This table holds bulk modulus and refractive index of 14 crystals that contain lithium, all worked out by calculation in VASP 6.6.1 with PBEsol.

| crystal | bulk modulus (GPa) | long-wavelength refractive index |
|---|---|---|
| NaLi2F3 (Immm) | 62.3 | 1.415 |
| LiGaF4 (P-43m) | 45.7 | 1.433 |
| Li2LuYF8 (I-4) | 88.0 | 1.543 |
| Li3HF2 (C2/c) | 58.9 | 1.579 |
| Li2ClF (P4/mmm) | 45.0 | 1.617 |
| LiBr (zinc blende) | 21.0 | 1.687 |
| CsLiS (P4/nmm) | 22.5 | 2.091 |
| Li4ZrTiO6 (C2) | 122.1 | 2.171 |
| NaSrLiGeS4 (I-4) | 39.8 | 2.228 |
| Li2PdH4 (I4/mmm) | 32.9 | 2.272 |
| LiTa2AgO6 (R32) | 165.4 | 2.503 |
| Li2Ga2TeSe3 (C2) | 35.9 | 2.547 |
| Na2LiRh3O6 (C2/m) | 128.7 | 2.634 |
| CsLiNb2O6 (P4/mmm) | 186.1 | 2.647 |

- The bulk modulus ranges from 21.0 GPa for LiBr to 186.1 GPa for CsLiNb2O6.
- In this set, the refractive index does not follow the bulk modulus in any clear way.
- The 4 crystals that contain oxygen have a mean bulk modulus of 150.6 GPa. The others average 45.2 GPa.